### A look at crystals of space group Cmmm through their minimum optical phonon frequency and shear modulus

Using MACE 0.3.16 and the MACE-MPA-0 method, we computed the minimum optical phonon frequency and shear modulus for 10 crystals of space group Cmmm, and the table gathers them in one place. Unlike the other columns, the mean atomic mass requires no calculation of the crystal. The formula alone fixes it.

```
crystal     min. optical phonon at Γ (cm⁻¹)  mean atomic mass (u)  shear modulus (GPa)
LaBi2                                 29.59                185.62                14.73
NaLiTa2Se6                          -149.04                 86.57                25.61
LaGdRu4Si4                            82.62                 81.28                69.91
ZrHfNi8As4                            77.55                 74.21                59.94
TaSbO4                              -133.19                 61.12                52.30
Fe14CoNi                             110.97                 56.22                93.33
GeSnS2O2                             -55.62                 47.91                35.54
Al3Ni2Cu                              58.89                 43.65                56.37
MgPdF4                                64.02                 34.45                31.53
ScAsO4                               126.87                 30.65                92.81
```

The minimum optical phonon frequency ranges from -149.04 cm⁻¹ for NaLiTa2Se6 up to 126.87 cm⁻¹ for ScAsO4. The minimum optical phonon frequency and the shear modulus are broadly linked, in that crystals with a higher minimum optical phonon frequency mostly show a higher shear modulus. Compare LaBi2 and TaSbO4: the minimum optical phonon frequency is higher for LaBi2 (29.59 cm⁻¹, against -133.19 cm⁻¹), while the shear modulus is lower (14.73 GPa, against 52.30 GPa). If we separate the 3 crystals that contain nickel from the rest, the mean minimum optical phonon frequency comes to 82.47 cm⁻¹ for that group and -4.96 cm⁻¹ for the others. Phonon frequencies are normally positive. When the table shows a negative one, it stands for an imaginary frequency, a sign that the crystal is not stable as built here. These results say nothing about whether each crystal can be made in practice, and some of the crystals exist only as calculated structures.